Using UPET 0.3.1 and PET-OMAD-S, we calculated the longitudinal speed of sound, minimum optical phonon frequency and basal-plane thermal expansion coefficient at 300 K of 6 crystals that contain nitrogen, and the table that follows lists them for each crystal.

| crystal | longitudinal speed of sound (km/s) | min. optical phonon at Γ (cm⁻¹) | basal-plane thermal expansion coefficient at 300 K (×10⁻⁶/K) |
|---|---|---|---|
| Y2ScGaN4 (R-3m) | 6.830 | 75.35 | 11 |
| ZrHf3N4 (P4/mmm) | 6.128 | 103.40 | 6 |
| Sc2AlInN4 (R-3m) | 8.056 | 117.53 | 10 |
| Zr2CN (P4/mmm) | 7.835 | 208.81 | 6 |
| NbVN2 (P-6m2) | 8.862 | 243.18 | 5 |
| B3PN2 (I-4m2) | 13.077 | 358.13 | 6 |

The minimum optical phonon frequency is highest for B3PN2, at 358.13 cm⁻¹, and lowest for Y2ScGaN4, at 75.35 cm⁻¹. There is a general tendency in the table for the minimum optical phonon frequency to increase as the longitudinal speed of sound increases. Not every pair follows the trend. Compare Y2ScGaN4 and ZrHf3N4: the longitudinal speed of sound is 6.830 km/s for Y2ScGaN4 and 6.128 km/s for ZrHf3N4, while the minimum optical phonon frequency is 75.35 cm⁻¹ and 103.40 cm⁻¹, so here the minimum optical phonon frequency is lower for the crystal whose longitudinal speed of sound is higher.